Using FLEUR MaX-R8.1, the net spin moment per atom, degree of spin polarisation near the Fermi level and density of states near the Fermi level of 7 crystals of space group P6_3/mmc were calculated with PBE. The results are tabulated below. The geometries used here were obtained from an earlier relaxation with PBEsol.

| crystal | net moment per atom (μB) | degree of spin polarisation (%) | DOS within 0.2 eV of the Fermi level (states/eV per atom) |
|---|---|---|---|
| Zr2CrN | 0.5 | 0 | 0.588 |
| Fe3Sn | 1.6 | 5 | 0.623 |
| MnCoGe | 0.9 | 6 | 0.751 |
| Co3W | 0.2 | 8 | 0.735 |
| Nb2VC | 0.4 | 8 | 0.837 |
| MnAs | 1.6 | 21 | 0.958 |
| Co | 1.6 | 65 | 0.884 |

In general, the density of states near the Fermi level is higher where the degree of spin polarisation near the Fermi level is higher. An exception is seen for Co3W and MnCoGe: Co3W has the higher degree of spin polarisation near the Fermi level of the two (8 % against 6 %), yet its density of states near the Fermi level is lower (0.735 states/eV per atom against 0.751 states/eV per atom).